## Films with (11-20) faces, calculated electron affinity, ionisation energy and minimum direct gap

The table lists the electron affinity, ionisation energy and minimum direct gap of 7 films with (11-20) faces, calculated with PBEsol in Quantum ESPRESSO. All structures were relaxed with PBE before these calculations.

```
crystal             crystal structure                    film  electron affinity (eV)  ionisation energy (eV)  minimum direct gap (eV)
SrPbCl4(11-20)                   R-3m                  10.0 Å                    2.84                    6.86                     4.07
SiGe(11-20)                  wurtzite        11.9 Å, H-capped                    3.39                    4.48                     1.39
Al5B5Sb2As8(11-20)                  –  9 Å, Sb at the surface                    4.40                    4.78                     0.77
TiSiC2(11-20)                     R3m                   9.6 Å                    3.54                    4.28                     0.93
YAlO3(11-20)                     R-3c                  10.6 Å                    2.54                    6.51                     3.99
AlGaAsN(11-20)                   P3m1                   5.4 Å                    4.71                    5.15                     0.77
AlBAs2(11-20)                       –  9 Å, As at the surface                    4.56                    4.95                     0.84
```

Averaged over the 3 crystals that contain arsenic, the minimum direct gap is 0.79 eV, against 2.60 eV for the rest. In most cases, a larger minimum direct gap goes with a smaller electron affinity. SrPbCl4(11-20) and YAlO3(11-20) run against this tendency: SrPbCl4(11-20) has the larger minimum direct gap (4.07 eV against 3.99 eV), yet its electron affinity is larger (2.84 eV against 2.54 eV).